The table summarizes r2SCAN results from VASP for the minimum direct gaps of 20 crystals of three elements. Before these calculations, all structures were relaxed with PBE+D3(BJ). The mean atomic mass is not a calculated result but follows directly from the chemical formula.

| crystal | minimum direct gap (eV) | mean atomic mass (u) |
|---|---|---|
| MgAl2H8 (P-3m1) | 5.61 | 7.85 |
| ScB5N6 (P-62m) | 2.92 | 15.25 |
| YAl2N3 (P-3m1) | 1.84 | 30.82 |
| Zr4Se3S5 (P3m1) | 0.93 | 63.51 |
| Cd3Sn5O8 (Imm2) | 0.43 | 66.17 |
| TiPI (P3m1) | 0.91 | 68.58 |
| MoSeS (Imm2) | 1.45 | 68.99 |
| MoSeS (C2/m) | 1.48 | 68.99 |
| SnSeS (C2/m) | 1.27 | 76.58 |
| ScSbSe3 (R3m) | 0.96 | 80.73 |
| In2SeS (P3m1) | 0.87 | 85.17 |
| BiClO (Pnma) | 3.72 | 86.81 |
| LaIO (P4/nmm) | 3.72 | 93.94 |
| InSbSe3 (R3m) | 0.61 | 94.70 |
| HfSeS (P2_1/m) | 1.06 | 96.51 |
| ZrPtSe4 (P2/c) | 0.58 | 100.36 |
| SnPb3O4 (Pm) | 1.85 | 100.54 |
| ZrHf2Se6 (P-3m1) | 1.29 | 102.45 |
| HgBiO2 (C2/m) | 1.41 | 110.39 |
| W4Te3Se5 (P3m1) | 1.00 | 126.08 |

Among these crystals, MgAl2H8 has the largest minimum direct gap at 5.61 eV, while Cd3Sn5O8 has the smallest at 0.43 eV. For these crystals, the mean atomic mass and the minimum direct gap appear to vary independently of each other. A close match in mean atomic mass does not guarantee a similar minimum direct gap. For LaIO and InSbSe3, the mean atomic mass is 93.94 u and 94.70 u, while the minimum direct gap is 3.72 eV and 0.61 eV.